### Crystals that contain hafnium: minimum direct gaps

For 14 crystals that contain hafnium, the minimum direct gaps listed here were obtained from calculations with HSE06@PBE, carried out in GPAW 26.7.0. Structural relaxation preceded these calculations and was carried out with PBE. The mean atomic mass given in the table is determined by the composition alone and does not derive from the calculations.

\begin{tabular}{lrrr}
\hline
crystal & structure & mean atomic mass (u) & minimum direct gap (eV) \\
\hline
Li2HfF6 & P-31m & 34.04 & 10.1 \\
Cs2HfCl6 & Fm-3m & 73.00 & 5.8 \\
ZrHf3O8 & P4/mmm & 62.89 & 5.4 \\
BaSrZrHfO6 & F-43m & 59.07 & 5.2 \\
BaHfAl2O6 & R32 & 46.58 & 4.9 \\
BaHf2PbO6 & I-42m & 79.75 & 4.8 \\
KYHf2O6 & Fm-3m & 58.10 & 4.5 \\
Ca2Hf3PbO9 & P4/mmm & 64.45 & 4.3 \\
BaHf2SnO6 & P4/mmm & 70.90 & 4.3 \\
BaHf2SnO6 & Pmm2 & 70.90 & 4.2 \\
ZrHfPb2O6 & Pmm2 & 78.01 & 3.7 \\
MgHfO3 & I4/mcm & 50.16 & 3.6 \\
Hf2SiPbO8 & P2 & 60.02 & 3.6 \\
Hf3Ge3N8 & Imm2 & 61.82 & 2.0 \\
\hline
\end{tabular}

The values of minimum direct gap lie between 2.0 eV, found for Hf3Ge3N8, and 10.1 eV, found for Li2HfF6. For the crystals listed, knowledge of the mean atomic mass gives little indication of the minimum direct gap.